Crystals of space group P-4m2 that contain oxygen, calculated maximum zone-centre phonon frequency without LO shift, mean nearest-neighbour distance, formation energy and minimum optical phonon frequency

Calculated values (MACE-MPA-0, MACE) of the maximum zone-centre phonon frequency without LO shift, mean nearest-neighbour distance, formation energy and minimum optical phonon frequency are tabulated for 7 crystals of space group P-4m2 that contain oxygen.

| crystal | max. phonon at Γ, no LO shift (cm⁻¹) | mean nearest-neighbour distance (Å) | formation energy (eV/atom) | min. optical phonon at Γ (cm⁻¹) |
|---|---|---|---|---|
| HfTiO4 | 670.9 | 1.98 | -3.3272 | -125 |
| HfTaO4 | 621.7 | 2.05 | -3.1231 | -81 |
| Zr2HfSiO8 | 703.7 | 1.99 | -3.0781 | -223 |
| LaNbO4 | 618.3 | 2.21 | -2.9312 | -222 |
| HfNbSi2O8 | 785.4 | 1.87 | -2.5739 | -167 |
| HfNbSn2O8 | 662.1 | 2.04 | -2.3949 | -56 |
| HfNbGe2O8 | 702.7 | 1.95 | -2.3181 | -93 |

Crystals with a higher maximum zone-centre phonon frequency without LO shift mostly have a smaller mean nearest-neighbour distance. Zr2HfSiO8 and HfTiO4 run against this. Zr2HfSiO8 has the higher maximum zone-centre phonon frequency without LO shift (703.7 cm⁻¹ against 670.9 cm⁻¹), but its mean nearest-neighbour distance, 1.99 Å, is larger than the 1.98 Å of HfTiO4. The maximum zone-centre phonon frequency without LO shift ranges from 618.3 cm⁻¹ for LaNbO4 to 785.4 cm⁻¹ for HfNbSi2O8. The maximum zone-centre phonon frequency without LO shift falls step by step along HfNbSi2O8 785.4 cm⁻¹, HfNbGe2O8 702.7 cm⁻¹, HfNbSn2O8 662.1 cm⁻¹, where only one element changes, down its group. Imaginary phonon frequencies are recorded in the table with a negative sign. Any such entry shows that the structure is not stable in this form.